Scope: 7 crystals of 5 elements. Quantities: mean nearest-neighbour distance, density and band gap. Method: rSCAN, run in GPAW. No calculation is needed for the mean atomic mass, which follows from the formula.

```
crystal               mean atomic mass (u)  mean nearest-neighbour distance (Å)  density (g/cm³)  band gap (eV)
Al2Ga2Sb2AsP (Pm)                    67.85                                 2.47              4.5          0.194
ZnAlGaSiAs4 (I-4)                    61.23                                 2.40              4.6          1.595
Ba4Zr2HfTiO12 (I4mm)                 57.51                                 2.22              6.7          3.093
BaCaScTaO6 (F-43m)                   49.93                                 2.17              6.2          3.644
KLaHfTiO6 (F-43m)                    50.04                                 2.14              6.5          2.857
Ti2WMoCN (Imm2)                      66.92                                 2.04              8.9          0.000
LaScTaNbO8 (I-4)                     48.81                                 1.95              6.5          4.033
```

Al2Ga2Sb2AsP has the largest mean nearest-neighbour distance in the table, 2.47 Å, and LaScTaNbO8 the smallest, 1.95 Å. As a rule, the density is lower for the crystals whose mean nearest-neighbour distance is larger. The tendency does not hold for Ba4Zr2HfTiO12 and KLaHfTiO6. Although Ba4Zr2HfTiO12 has the larger mean nearest-neighbour distance, 2.22 Å against 2.14 Å, its density of 6.7 g/cm³ is higher than the 6.5 g/cm³ of KLaHfTiO6.